# Table of mean nearest-neighbour distance and Young's modulus for crystals that contain cadmium

Below are 17 crystals that contain cadmium. Their mean nearest-neighbour distance and Young's modulus come from calculations with r2SCAN in the unnamed code.

```
crystal,structure,mean nearest-neighbour distance (Å),Young's modulus (GPa)
Ga2CdS4,I-4,2.322,59
Zn2CdS3,P6_3mc,2.364,71
TaGaCd2As4,Pmm2,2.492,50
MgCdSeS,Pmm2,2.515,47
CdAs2,I4_122,2.536,57
CdHgS2,P-4m2,2.550,43
Cd5HgSeS5,P31m,2.555,44
CdSnAsP,Cc,2.562,74
Zn2CdSb2P4,P-42m,2.580,23
Mn2CdReGe2,Cccm,2.584,144
MnCd2Re5Ge4,Cmmm,2.610,214
CdHgTeS,P-4m2,2.649,33
ZnCd3Te2Se2,P3m1,2.650,40
HgCdSe2,Cm,2.662,39
Zn5CdTe6,P3m1,2.663,57
Cd3SeS2,P-3m1,2.754,95
CdSn4Se5,I4/m,2.878,61
```

The mean nearest-neighbour distance does not tell us much about the Young's modulus in this table. There is no clear pattern. Compare Zn2CdSb2P4 and Mn2CdReGe2. Their mean nearest-neighbour distance is nearly equal, at 2.580 Å and 2.584 Å. Their Young's modulus differs clearly, at 23 GPa and 144 GPa.